We calculate the maximum gap near the Fermi level and maximum shift of a host atom of 8 zinc interstitials with PBE in VASP, and the table below gives the results.

```
crystal,crystal structure,defect,max. gap near the Fermi level (eV),max. shift of a host atom (Å)
Zn3AlGaO6,R3m,"Zn interstitial, cell of 34 atoms",1.18,1.284
Mg2Zn2CdO5,R3m,"Zn interstitial, cell of 31 atoms",0.50,0.406
ZnS,P6_3mc,"Zn interstitial, cell of 37 atoms",1.30,0.140
Mg2ZnS3,Immm,"Zn interstitial, cell of 31 atoms",1.08,1.100
ZnO,zinc blende,"Zn interstitial, cell of 33 atoms",0.34,0.204
Zn3SeS2,Cm,"Zn interstitial, +1.2% biaxial strain in the (11-20) plane, cell of 25 atoms",0.49,0.216
ZnSe,zinc blende,"Zn interstitial, cell of 33 atoms",0.56,0.106
MgZn3O4,R3m,"Zn interstitial, cell of 33 atoms",0.70,0.200
```

Of all entries, the Zn interstitial in ZnS shows the largest maximum gap near the Fermi level (1.30 eV) and the Zn interstitial in ZnO the smallest maximum gap near the Fermi level (0.34 eV). No clear tendency connects maximum shift of a host atom and maximum gap near the Fermi level in the table.